Calculations with WC, carried out in SIESTA, provided the density, mean nearest-neighbour distance and minimum direct gap of the 8 crystals that contain niobium given in the table. The mean atomic mass is given for reference and is derived from the chemical formula alone.

```
crystal            mean atomic mass (u)  density (g/cm³)  mean nearest-neighbour distance (Å)  minimum direct gap (eV)
NaNbS2 (P6_3/mmc)                  45.0             4.22                               2.5746                    1.393
K2TaNbO6 (Fm-3m)                   44.8             5.86                               2.1581                    1.658
KNbO3 (P4mm)                       36.0             4.65                               2.1111                    2.300
KNbO3 (C2/m)                       36.0             3.81                               2.0928                    3.623
Y3NbO7 (Cmmm)                      42.9             5.36                               2.0879                    2.656
NaNb2AgO6 (R3)                     41.3             5.67                               2.0147                    1.831
NaNbO3 (R3c)                       32.8             4.53                               2.0143                    2.369
NbPO5 (C2/c)                       29.1             3.79                               1.6581                    2.829
```

The mean nearest-neighbour distances and mean atomic masses in the table are broadly correlated: crystals with a larger mean nearest-neighbour distance mostly show a higher mean atomic mass. This trend is not followed by KNbO3 (P4mm) and Y3NbO7. For KNbO3 (P4mm), the mean nearest-neighbour distance is 2.1111 Å and the mean atomic mass is 36.0 u, while for Y3NbO7 they are 2.0879 Å and 42.9 u. Thus the mean nearest-neighbour distance of KNbO3 (P4mm) is larger, but its mean atomic mass is lower. For NaNb2AgO6 and NaNbO3, nearly identical mean nearest-neighbour distances (2.0147 Å vs 2.0143 Å) are accompanied by distinctly different mean atomic masses (41.3 u vs 32.8 u). The mean nearest-neighbour distance ranges from 1.6581 Å for NbPO5 to 2.5746 Å for NaNbS2.